Calculations with r2SCAN in the unnamed code supply the ionisation energy and mean nearest-neighbour distance of the 16 films with (010) faces that contain nitrogen gathered in the following table.

```
crystal            crystal structure                    film  ionisation energy (eV)  mean nearest-neighbour distance (Å)
YSc2N3(010)                     C2/m                   4.9 Å                     2.7                                2.199
YScN2(010)                      C2/m                   8.3 Å                     3.0                                2.185
Sc4AlGaN6(010)                  C2/m                  13.8 Å                     3.4                                2.102
Sc2InN3(010)                    Immm                   6.9 Å                     4.1                                2.230
Sc3GaIn2N6(010)                 C2/m                   9.6 Å                     4.2                                2.114
YInB2N4(010)                      Cm                   7.2 Å                     4.4                                1.648
YSc3Ga2In3N9(010)                  –  7 Å, Ga at the surface                     4.8                                2.181
YSc3Al2In3N9(010)                  –  7 Å, Al at the surface                     4.8                                2.151
AlGa2P2N(010)                      –  12 Å, N at the surface                     5.1                                2.136
ScAl3Ga2N6(010)                 C2/m                  13.4 Å                     5.1                                1.991
Ga3AsN2(010)                  Cmc2_1                   8.9 Å                     5.4                                1.982
CdSiN2(010)                   Pna2_1                  10.0 Å                     5.7                                1.835
CdGeN2(010)                   Pna2_1                   6.9 Å                     5.8                                1.902
CsCN(010)                       Amm2                   8.6 Å                     6.0                                1.865
SrN6(010)                       Fddd                   5.7 Å                     6.0                                1.373
Si2N2O(010)                   Cmc2_1                  11.0 Å                     6.8                                1.646
```

Broadly, the mean nearest-neighbour distance and the ionisation energy move in opposite directions, with some exceptions. Against this tendency, YSc3Ga2In3N9(010) has a larger mean nearest-neighbour distance than Sc4AlGaN6(010) (2.181 Å against 2.102 Å) but a higher ionisation energy (4.8 eV against 3.4 eV).

A further exception is found for Ga3AsN2(010) and YInB2N4(010). Ga3AsN2(010) has the larger mean nearest-neighbour distance (1.982 Å against 1.648 Å), yet its ionisation energy of 5.4 eV is higher than the 4.4 eV of YInB2N4(010). At the top of the range in ionisation energy stands Si2N2O(010) with 6.8 eV, while YSc2N3(010), with 2.7 eV, sits at the bottom.